The table below lists the band gap and extinction coefficient at 193 nm of 9 crystals that contain copper, calculated with r2SCAN in VASP 6.6.1.

```
crystal             band gap (eV)  extinction coefficient at 193 nm
CdCu2SnSe4 (I-42m)            0.0                               1.9
Cu2SiSe3 (Cc)                 0.7                               1.8
ZnCuO2 (P3m1)                 0.0                               0.5
Cu2HgSnSe4 (I-42m)            0.0                               1.7
CuSiSbS (R3m)                 0.4                               2.2
ZnCu2SiSe4 (I-42m)            0.8                               1.8
Cu2HgGeTeS3 (Cm)              0.2                               1.6
ScCuS2 (P-4m2)                1.5                               1.6
Cd2Cu2AsP (P-6m2)             0.0                               2.2
```

No clear relation between the band gap and the extinction coefficient at 193 nm is apparent in this table.

It remains open, from calculations like these, whether each crystal can be made. Some of them exist only on paper.